Calculations with MS1 in VASP supplied the band gaps shown below for 6 crystals that contain nitrogen. The crystal structures had previously been relaxed with PBEsol. Mean atomic masses are derived from the formulae, not from the calculations.

| crystal | structure | mean atomic mass (u) | band gap (eV) |
|---|---|---|---|
| Mn4N | Pm-3m | 47 | 0.0 |
| BiCN2F | Cmcm | 54 | 1.6 |
| NdCN2F | Cmcm | 41 | 2.0 |
| ScCN2F | Cmcm | 21 | 2.4 |
| GdCN2F | Cmcm | 43 | 2.8 |
| LaCN2F | Cmcm | 40 | 3.1 |

The band gap ranges from 0.0 eV for Mn4N to 3.1 eV for LaCN2F. A larger band gap generally goes with a lower mean atomic mass in this table, with some exceptions. Compared with Mn4N, BiCN2F has the larger band gap (1.6 eV against 0.0 eV) and yet the higher mean atomic mass (54 u against 47 u).